The values in the following table are the band gaps of 10 crystals that contain magnesium. I obtained them from HSEsol calculations carried out in VASP. Before these calculations I relaxed the crystal structures with a different method, HSE06. Unlike the other columns, the mean atomic mass comes from the formula and not from any calculation.

\begin{tabular}{lrrr}
\hline
crystal & structure & mean atomic mass (u) & band gap (eV) \\
\hline
Mg6SeS5 & P-62m & 32.1 & 4.14 \\
MgCN2 & P6\_3/mmc & 16.1 & 4.96 \\
Mg2Zn2HgSe5 & I-4m2 & 77.5 & 1.76 \\
MgS & wurtzite & 28.2 & 4.38 \\
Mg2ZnCdO4 & P3m1 & 36.3 & 2.16 \\
Sr2MgSb2 & Cmc2\_1 & 88.6 & 1.35 \\
Mg6Se5S & C2/m & 47.7 & 2.72 \\
Mg2HgAs2 & P3m1 & 79.8 & 0.39 \\
Mg2ZnAs2 & P3m1 & 52.8 & 1.03 \\
MgSnPbSe3 & P3m1 & 97.9 & 0.48 \\
\hline
\end{tabular}

I see a general tendency for the band gap to be smaller in crystals whose mean atomic mass is higher. Compare Mg2Zn2HgSe5 and Mg2ZnAs2. Although the mean atomic mass of Mg2Zn2HgSe5 (77.5 u) is higher than that of Mg2ZnAs2 (52.8 u), the band gap of Mg2Zn2HgSe5 (1.76 eV) is larger than that of Mg2ZnAs2 (1.03 eV). No crystal here exceeds the band gap of MgCN2, which is 4.96 eV, and none falls below that of Mg2HgAs2, which is 0.39 eV. I compared the 3 crystals that contain sulfur with the remainder. Their mean band gap is 3.75 eV, that of the others 1.73 eV.